Computed mean nearest-neighbour distance and surface energy in a set of films with (001) faces

This table holds calculated mean nearest-neighbour distance and surface energy for 8 films with (001) faces. The method was PET-MAD-S 1.6, and the program UPET.

| crystal | crystal structure | film | mean nearest-neighbour distance (Å) | surface energy (J/m²) |
|---|---|---|---|---|
| SnTe(001) | rock salt | 15.7 Å | 3.061 | 0.222 |
| ScBi(001) | rock salt | 14.9 Å | 2.965 | 0.531 |
| LiAg(001) | I4_1/amd | 7.5 Å | 2.753 | 0.722 |
| Pd(001) | fcc | 17.4 Å | 2.752 | 1.736 |
| BaO(001) | rock salt | 8.4 Å | 2.691 | 0.472 |
| RhRu2(001) | C2/c | 10.6 Å | 2.593 | 2.658 |
| TiSi2(001) | Cmcm | 3.5 Å | 2.429 | 1.758 |
| Ti2N(001) | I4_1/amd | 8.8 Å | 2.051 | 2.091 |

As a tendency, the crystals whose mean nearest-neighbour distance is larger show a lower surface energy. Compared with BaO(001), LiAg(001) has a larger mean nearest-neighbour distance, 2.753 Å against 2.691 Å. Its surface energy, however, is higher: 0.722 J/m² against 0.472 J/m². With a mean nearest-neighbour distance of 2.753 Å, LiAg(001) is close to Pd(001) (2.752 Å). The surface energy of the two is nonetheless quite different, 0.722 J/m² for LiAg(001) and 1.736 J/m² for Pd(001).